### Computed values of mean nearest-neighbour distance and formation energy in crystals that contain hafnium

Below are mean nearest-neighbour distance and formation energy for 10 crystals that contain hafnium. Every value is a calculated result. The calculations used PBEsol and were run in VASP.

```json
[
  {"crystal": "ZrHfV4", "structure": "F-43m", "mean nearest-neighbour distance (Å)": 2.7034, "formation energy (eV/atom)": 0.0326},
  {"crystal": "Hf4Ta5VSi6", "structure": "P3", "mean nearest-neighbour distance (Å)": 2.6046, "formation energy (eV/atom)": -0.6588},
  {"crystal": "HfRuSi", "structure": "Pnma", "mean nearest-neighbour distance (Å)": 2.5395, "formation energy (eV/atom)": -0.9502},
  {"crystal": "Zr2Hf2PC3", "structure": "R-3m", "mean nearest-neighbour distance (Å)": 2.3319, "formation energy (eV/atom)": -1.0697},
  {"crystal": "Zr3HfC4", "structure": "Cmmm", "mean nearest-neighbour distance (Å)": 2.3215, "formation energy (eV/atom)": -0.9564},
  {"crystal": "Hf4CN3", "structure": "C2/m", "mean nearest-neighbour distance (Å)": 2.2487, "formation energy (eV/atom)": -1.7863},
  {"crystal": "HfTa3NbC5", "structure": "Cm", "mean nearest-neighbour distance (Å)": 2.2130, "formation energy (eV/atom)": -0.2256},
  {"crystal": "ZrHf4O10", "structure": "C2/m", "mean nearest-neighbour distance (Å)": 2.1693, "formation energy (eV/atom)": -3.5995},
  {"crystal": "Zr2HfTi5N4", "structure": "Amm2", "mean nearest-neighbour distance (Å)": 2.1070, "formation energy (eV/atom)": -1.4230},
  {"crystal": "HfVW2O8", "structure": "C222", "mean nearest-neighbour distance (Å)": 1.9512, "formation energy (eV/atom)": -2.3862}
]
```

In this table, a higher formation energy tends to go with a larger mean nearest-neighbour distance. The tendency has exceptions. The tendency does not hold for every pair. For HfTa3NbC5, the formation energy is higher than for Zr2Hf2PC3 (-0.2256 eV/atom and -1.0697 eV/atom), but the mean nearest-neighbour distance is smaller (2.2130 Å and 2.3319 Å). The formation energy ranges from -3.5995 eV/atom for ZrHf4O10 to 0.0326 eV/atom for ZrHfV4.